# Debye temperature and mean nearest-neighbour distance of crystals of three elements

Here we turn to 14 crystals of three elements, whose Debye temperature and mean nearest-neighbour distance were calculated with PET-MAD-S 1.6. All calculations were made in UPET, and the table below sets out the results.

| crystal | elastic Debye temperature (K) | mean nearest-neighbour distance (Å) |
|---|---|---|
| K8Sb5P (Cm) | 181 | 3.19 |
| Pb3SeS2 (C2/m) | 201 | 2.99 |
| Ge5Te4S (Cm) | 215 | 2.72 |
| GaCuTe2 (P4/mmm) | 234 | 2.82 |
| In2AsP (P2_1/m) | 256 | 2.46 |
| Mg4AlIn3 (R-3m) | 266 | 3.04 |
| Ge2SeS (R-3m) | 319 | 2.75 |
| TiPdSn (half-Heusler) | 321 | 2.67 |
| BaSr3F8 (Pm-3m) | 358 | 2.54 |
| HfNbN2 (P4/mmm) | 416 | 2.24 |
| Nb6CN2 (P312) | 445 | 2.17 |
| HfNbN2 (P6_3/mmc) | 507 | 2.23 |
| Nb4CN3 (Pmn2_1) | 710 | 2.20 |
| YAlN2 (P4/mmm) | 759 | 2.29 |

A higher Debye temperature mostly goes together with a smaller mean nearest-neighbour distance in this table, although some crystals depart from this. Compare Mg4AlIn3 with Ge5Te4S. The Debye temperature is 266 K for Mg4AlIn3 and 215 K for Ge5Te4S, so that of Mg4AlIn3 is higher. Even so, the mean nearest-neighbour distance of Mg4AlIn3, 3.04 Å, is larger than that of Ge5Te4S, 2.72 Å. The same kind of exception appears when YAlN2 is set beside Nb6CN2. Here YAlN2 has the higher Debye temperature (759 K, compared with 445 K), and yet its mean nearest-neighbour distance is larger (2.29 Å, compared with 2.17 Å). The mean nearest-neighbour distance spans a range from 2.17 Å for Nb6CN2 up to 3.19 Å for K8Sb5P.